**Calculated defect formation energy and density of states near the Fermi level of point defects in crystals that contain lithium**

The table covers 12 point defects in crystals that contain lithium. Its columns give the defect formation energy and density of states near the Fermi level. Every value comes from a calculation with PBEsol in GPAW.

```
crystal	crystal structure	defect	defect formation energy (eV)	DOS within 0.4 eV of the Fermi level (states/eV per atom)
LiC6	P6/mmm	C vacancy, −3% biaxial strain in the (0001) plane, cell of 41 atoms	4.6	0.151
Li	R-3m	Li interstitial, +2% biaxial strain in the (111) plane, cell of 37 atoms	0.7	0.468
Li2CdGe2Sn	R3m	Ge-on-Sn antisite, cell of 24 atoms	0.3	0.203
Li2InNi	F-43m	In-on-Li antisite (next to 4 In and 4 Li), cell of 32 atoms	0.4	0.419
Sr2LiGe3	Pnnm	Li-on-Ge antisite (4-fold site), cell of 48 atoms	1.3	0.285
Li2Ga	Cmcm	Li vacancy (14-fold site), cell of 35 atoms	0.3	0.264
LiCoAs	P4/nmm	Li-on-As antisite, cell of 24 atoms	2.2	0.507
LiTa2S4	–	S vacancy (6-fold site), sheet, cell of 27 atoms	3.9	0.383
Li2ScAg2	C2/m	Li-on-Ag antisite, cell of 30 atoms	0.7	0.470
Li3Ga2	R-3m	Ga vacancy, cell of 34 atoms	1.4	0.243
LiHg	CsCl type	H interstitial, cell of 33 atoms	0.5	0.300
Li3GaIn	R3m	Li-on-In antisite, cell of 35 atoms	0.7	0.221
```

No clear trend links the defect formation energy to the density of states near the Fermi level in these crystals.

The defects considered are neutral. Energies use the pure elements as the source and sink of atoms.